### Surface energy and mean nearest-neighbour distance of films that contain oxygen

The 10 films that contain oxygen in the following table were each treated with rigid-ion Morse in LAMMPS, and the table shows the calculated surface energy and mean nearest-neighbour distance.

```
crystal,crystal structure,film,surface energy (J/m²),mean nearest-neighbour distance (Å)
Mg3ZnO4(110),P4/mmm,4.3 Å,1.068,2.0921
Gd2O3(0001),R-3c,10.1 Å,1.270,2.2048
SrCa3O4(11-20),R-3m,5.2 Å,1.333,2.3773
Sr2SnO4(110),Cmce,5.2 Å,1.336,2.1270
TiZnO3(10-11),R-3,12.5 Å,1.657,1.8741
GeSnO4(010),Cmmm,16.4 Å,1.913,1.9073
Mg2ZnO3(010),C2/m,13.6 Å,1.989,2.0621
CaZrO3(100),Pnma,5.8 Å,1.990,2.1025
ZrSi3O8(100),Cmmm,9.1 Å,2.023,1.7445
SiO2(0001),P3_121,9.1 Å,2.585,1.5460
```

There is a general tendency for the surface energy to fall as the mean nearest-neighbour distance rises: a larger mean nearest-neighbour distance mostly goes with a lower surface energy. The trend does not hold everywhere. Compare CaZrO3(100) and TiZnO3(10-11), with a mean nearest-neighbour distance of 2.1025 Å and 1.8741 Å respectively. Although CaZrO3(100) has the larger mean nearest-neighbour distance, its surface energy of 1.990 J/m² is higher than the 1.657 J/m² found for TiZnO3(10-11). The same is true of SrCa3O4(11-20) and Mg3ZnO4(110). With a mean nearest-neighbour distance of 2.3773 Å, SrCa3O4(11-20) sits above Mg3ZnO4(110) at 2.0921 Å, yet the surface energy of SrCa3O4(11-20) (1.333 J/m²) is higher than that of Mg3ZnO4(110) (1.068 J/m²). Sr2SnO4(110) and CaZrO3(100) have nearly the same mean nearest-neighbour distance (2.1270 Å and 2.1025 Å), but clearly different values of surface energy: 1.336 J/m² and 1.990 J/m². The mean nearest-neighbour distance ranges from 1.5460 Å for SiO2(0001) to 2.3773 Å for SrCa3O4(11-20).